Calculated volume per atom, formation energy and density of crystals that contain tin

The table below lists the volume per atom, formation energy and density of 12 crystals that contain tin. All values were calculated with MACE-MPA-0 in MACE.

```
crystal             volume per atom (Å³)  formation energy (eV/atom)  density (g/cm³)
Mg14HfSn (Amm2)                   22.500                      −0.005            2.940
InCu2Au2Sn (I4mm)                 18.667                      −0.102           11.187
SnSe (rock salt)                  27.622                      −0.437            5.942
LaNi2Sn2 (I4/mmm)                 21.265                      −0.521            7.711
SnPb6Se7 (I4/mmm)                 29.858                      −0.554            7.606
SnPbCl4 (R-3m)                    28.810                      −1.195            4.493
HfZn3SnO7 (I4mm)                  13.058                      −1.629            6.415
HfSn2Pb3O9 (Cmmm)                 14.127                      −1.909            9.258
Ba3SrSn4O12 (Pmm2)                14.443                      −2.333            6.706
Ca2HfSnO6 (P4mm)                  13.917                      −2.860            5.648
ZrHf2SnO8 (R3m)                   11.098                      −3.088            8.665
Hf3SnO8 (Amm2)                    11.405                      −3.164            9.491
```

No crystal here exceeds SnPb6Se7 in volume per atom, which reaches 29.858 Å³, and none falls below ZrHf2SnO8, which comes to 11.098 Å³. In most pairs of crystals, the one with the larger volume per atom also has the higher formation energy.

The tendency does not hold for SnPbCl4 compared with InCu2Au2Sn. With 28.810 Å³ its volume per atom is larger than the 18.667 Å³ of InCu2Au2Sn, while its formation energy of −1.195 eV/atom is lower than −0.102 eV/atom. Likewise, the volume per atom of SnPb6Se7 is larger than that of Mg14HfSn, with 29.858 Å³ against 22.500 Å³, while the formation energy of SnPb6Se7 is lower, at −0.554 eV/atom against −0.005 eV/atom.